**Defect formation energy and maximum gap near the Fermi level of point defects in crystals that contain tellurium**

For 8 point defects in crystals that contain tellurium, the defect formation energy and maximum gap near the Fermi level were calculated with r2SCAN, using GPAW. The values are given in the table below.

| crystal | crystal structure | defect | defect formation energy (eV) | max. gap near the Fermi level (eV) |
|---|---|---|---|---|
| Ge2TeSe | Cm | Se-on-Te antisite (site 1 of 3), cell of 36 atoms | -0.3 | 0.42 |
| Ge7Te6Se | R3 | Se-on-Te antisite (site 1 of 2), cell of 28 atoms | -0.2 | 0.63 |
| Sn2Pb3Te4Se | R3m | Se-on-Sn antisite (site 2 of 2), cell of 30 atoms | 1.4 | 0.32 |
| MgCdTe2 | P-4m2 | Te interstitial, cell of 33 atoms | 1.6 | 1.77 |
| SnPb4Te3Se2 | R3m | Te vacancy (site 3 of 3), cell of 29 atoms | 2.2 | 0.68 |
| Cs2TeCl6 | Fm-3m | Te-on-Cl antisite, cell of 36 atoms | 2.9 | 1.82 |
| Mg2Cd3Te5 | R3m | Te vacancy (site 2 of 5), cell of 29 atoms | 3.6 | 1.44 |
| Al4TeSeS2 | – | Se vacancy, sheet, cell of 31 atoms | 3.8 | 1.49 |

Of the crystals listed, the Se vacancy in Al4TeSeS2 has the highest defect formation energy, at 3.8 eV, and the Se-on-Te antisite in Ge2TeSe the lowest, at -0.3 eV. A larger maximum gap near the Fermi level tends to go with a higher defect formation energy in this table. This does not hold for the Te interstitial in MgCdTe2 and the Te vacancy in Mg2Cd3Te5. The maximum gap near the Fermi level of the Te interstitial in MgCdTe2 is larger (1.77 eV against 1.44 eV), but its defect formation energy is lower (1.6 eV against 3.6 eV).

Only neutral defects were considered, and the pure elements were taken as the source and sink of the exchanged atoms.